### Results for crystals that contain silver: formation energy, density, net spin moment per atom and volume per atom

Each row below is one of 11 crystals that contain silver, with its formation energy, density, net spin moment per atom and volume per atom as calculated by VASP 6.6.1 using PBE.

```
crystal     structure  formation energy (eV/atom)  density (g/cm³)  net moment per atom (μB)  volume per atom (Å³)
LiMn2AgO4        P2/m                       -1.40             5.37                       1.0                11.168
Co2AgPd         P-6m2                        0.27             9.89                       1.0                13.949
CoAg            P-3m1                        0.25             9.57                       0.8                14.475
MnAgAsS3           Cc                       -0.26             4.16                       0.8                22.223
LiNd2AgAs4      P-4m2                       -0.90             6.88                       0.7                21.214
Co5CuAg6         P3m1                        0.26             9.52                       0.7                14.614
LuFeAg2O4        C2/m                       -1.56             7.44                       0.6                14.243
NdFeAgSi3       P-6m2                       -0.22             6.59                       0.6                16.462
CoCuAg2         P-6m2                        0.29             9.48                       0.4                14.813
Co3Ag5Ru2       P-6m2                        0.20            10.26                       0.4                14.858
AgRuSO            R3m                       -0.19             7.32                       0.3                14.567
```

- If you sort by density, Co3Ag5Ru2 comes out on top with 10.26 g/cm³, while MnAgAsS3 sits at the bottom with 4.16 g/cm³.
- On the whole, density and formation energy rise together here: a higher density usually comes with a higher formation energy.
- The trend does not hold for Co3Ag5Ru2 and CoCuAg2. Co3Ag5Ru2 has a higher density than CoCuAg2 (10.26 g/cm³ and 9.48 g/cm³). Its formation energy of 0.20 eV/atom is still lower than the 0.29 eV/atom of CoCuAg2.
- LuFeAg2O4 likewise does not follow the tendency when set against MnAgAsS3. With 7.44 g/cm³, its density is higher than the 4.16 g/cm³ of MnAgAsS3, while its formation energy is lower, at -1.56 eV/atom compared with -0.26 eV/atom.

As is usual for PBE, volumes are likely slightly too large and densities slightly too low.